Table of minimum direct gap, effective electron mass and lattice parameter a, crystals of space group Fm-3m that contain oxygen

The table gives minimum direct gap, effective electron mass and lattice parameter a of 11 crystals of space group Fm-3m that contain oxygen. These are calculated values, obtained with PBEsol in VASP 6.6.1.

| crystal | minimum direct gap (eV) | electron mass (mₑ) | a (Å) |
|---|---|---|---|
| SrZr2PbO6 | 3.070 | 0.369 | 8.28 |
| CaMoPb2O6 | 1.752 | 0.680 | 8.25 |
| Ca2ScTaO6 | 3.116 | 0.529 | 8.00 |
| YNbPb2O6 | 2.220 | 0.273 | 8.33 |
| K2TaPO6 | 2.837 | 0.709 | 7.49 |
| SrHf2PbO6 | 3.184 | 0.363 | 8.20 |
| LaNbPb2O6 | 1.569 | 0.280 | 8.57 |
| LaNbSn2O6 | 1.190 | 0.257 | 8.55 |
| SrMgTi2O6 | 1.909 | 0.552 | 7.70 |
| LaYAl2O6 | 3.048 | 0.483 | 7.45 |
| Ba2ZnWO6 | 3.109 | 1.439 | 8.09 |

In most cases, a larger lattice parameter a goes with a smaller effective electron mass. An exception: Ba2ZnWO6 has a larger lattice parameter a than LaYAl2O6 (8.09 Å, 7.45 Å), but a larger effective electron mass (1.439 mₑ, 0.483 mₑ). Compare also CaMoPb2O6 with Ca2ScTaO6. The lattice parameter a is larger for CaMoPb2O6 (8.25 Å) than for Ca2ScTaO6 (8.00 Å). The effective electron mass does not follow. It is larger for CaMoPb2O6 (0.680 mₑ) than for Ca2ScTaO6 (0.529 mₑ). For crystals that contain niobium (3 of them), the average lattice parameter a is 8.48 Å. For the others it is 7.93 Å.